Density, Debye temperature, longitudinal speed of sound and estimated Vickers hardness of crystals of space group Pm that contain arsenic

The table we put together listed the density, Debye temperature, longitudinal speed of sound and estimated Vickers hardness of 6 crystals of space group Pm that contain arsenic, all calculated with PBE in VASP 6.6.1. These calculations could not show whether every one of these crystals can actually be made. Some exist only on paper.

```
crystal	density (g/cm³)	elastic Debye temperature (K)	longitudinal speed of sound (km/s)	estimated Vickers hardness (GPa)
AlInSbAs	4.7	250.2	4.182	3.9
Al2In2Sb2AsP	4.5	261.1	4.335	4.0
Al2GaInSb2As2	4.6	265.2	4.316	4.2
Al2Ga2Sb3As	4.6	279.6	4.453	4.7
AlGaSbAs	4.5	292.2	4.594	4.8
Al2GaSb2As	4.4	293.4	4.645	4.8
```

- On the whole, density and longitudinal speed of sound pulled in opposite directions here. Where the density was higher, the longitudinal speed of sound was mostly lower.
- An exception we marked was Al2Ga2Sb3As. Its density of 4.6 g/cm³ was higher than the 4.5 g/cm³ of Al2In2Sb2AsP, but its longitudinal speed of sound of 4.453 km/s came out higher than the 4.335 km/s of Al2In2Sb2AsP.
- The highest density in the table belonged to AlInSbAs (4.7 g/cm³), and the lowest density belonged to Al2GaSb2As (4.4 g/cm³).